# Formation energy, density of states near the Fermi level, mean nearest-neighbour distance and density across crystals that contain tantalum

VASP calculations at the RPBE level gave the formation energy, density of states near the Fermi level, mean nearest-neighbour distance and density of the 10 crystals that contain tantalum listed here.

\begin{tabular}{lrrrrr}
\hline
crystal & structure & formation energy (eV/atom) & DOS within 0.2 eV of the Fermi level (states/eV per atom) & mean nearest-neighbour distance (Å) & density (g/cm³) \\
\hline
TaO2 & rutile & -2.402 & 0.407 & 2.04 & 9.7 \\
Hf2TiTaN4 & I-4m2 & -1.341 & 0.424 & 2.22 & 11.9 \\
TaNbN2 & Pmma & -0.872 & 0.192 & 2.23 & 11.4 \\
TaMoN2 & Pmm2 & -0.571 & 0.408 & 2.21 & 11.8 \\
TaCrN2 & Pmm2 & -0.562 & 0.465 & 2.15 & 11.0 \\
Cs2TaBiS6 & Fm-3m & -0.548 & 0.832 & 2.75 & 4.7 \\
TaNbC2 & P-6m2 & -0.525 & 0.398 & 2.25 & 10.9 \\
TaWN2 & Pmm2 & -0.455 & 0.406 & 2.22 & 15.2 \\
TaSi2 & I4/mmm & -0.373 & 0.281 & 2.70 & 8.8 \\
TaAg & Cmmm & 0.373 & 0.708 & 2.78 & 13.1 \\
\hline
\end{tabular}

Crystals with a larger mean nearest-neighbour distance mostly have a higher formation energy. One exception: Hf2TiTaN4 has a larger mean nearest-neighbour distance than TaCrN2 (2.22 Å against 2.15 Å), while its formation energy is lower (−1.341 eV/atom against −0.562 eV/atom). The tendency also fails for Cs2TaBiS6 and TaWN2. Although the mean nearest-neighbour distance of Cs2TaBiS6 is larger (2.75 Å against 2.22 Å), its formation energy is lower (−0.548 eV/atom against −0.455 eV/atom for TaWN2). The highest formation energy belongs to TaAg, the lowest to TaO2. Series with one element replaced down its group: TaCrN2 −0.562 eV/atom, TaMoN2 −0.571 eV/atom, TaWN2 −0.455 eV/atom. The formation energy does not change monotonically.

The densities are probably slightly low, since RPBE usually gives slightly larger volumes than measured.